**Computed values for films that contain nitrogen: work function and density of states near the Fermi level**

Each row of the table is one of 10 films that contain nitrogen. The work function and density of states near the Fermi level are given for each. The calculations used WC and were run in Quantum ESPRESSO 7.5. Before these calculations, each structure was relaxed with PBEsol.

| crystal | crystal structure | film | work function (eV) | DOS within 0.2 eV of the Fermi level (states/eV per atom) |
|---|---|---|---|---|
| Co2NF(010) | C2/m | 8.5 Å | 5.471 | 0.86 |
| TaMoN(100) | P4/nmm | 7.7 Å | 4.019 | 0.67 |
| TaN(10-10) | – | 8 Å, Ta at the surface | 3.987 | 0.41 |
| HfTa2N3(10-10) | – | 8 Å, Hf at the surface | 3.865 | 0.35 |
| V2N(110) | I4_1/amd | 4.2 Å | 3.733 | 1.16 |
| Zr2CN(11-20) | R-3m | 9.8 Å | 3.100 | 0.40 |
| ZrTiN2(001) | Pmmn | 12.4 Å | 2.967 | 0.49 |
| TiN(001) | rock salt | 6.3 Å | 2.922 | 0.40 |
| ZrN(110) | rock salt | 9.7 Å | 2.693 | 0.34 |
| Ca2N(11-20) | R-3m | 8.9 Å | 2.343 | 0.35 |

In this set, Co2NF(010) has the largest work function: 5.471 eV. Ca2N(11-20) lies at the other end, with 2.343 eV. Now compare work function and density of states near the Fermi level. Crystals with a larger work function mostly have a higher density of states near the Fermi level as well. This is a tendency, not a strict rule. Not every pair follows the trend. For HfTa2N3(10-10) the work function is 3.865 eV and the density of states near the Fermi level is 0.35 states/eV per atom. For ZrTiN2(001) they are 2.967 eV and 0.49 states/eV per atom. So HfTa2N3(10-10) has the larger work function, but its density of states near the Fermi level is lower. A further case is TaMoN(100) versus V2N(110). TaMoN(100) has the larger work function, 4.019 eV compared with 3.733 eV. Even so, its density of states near the Fermi level is lower. It comes to 0.67 states/eV per atom, while V2N(110) has 1.16 states/eV per atom. In this table, 3 crystals contain zirconium. Their mean work function is 2.920 eV. The remaining crystals average 3.763 eV.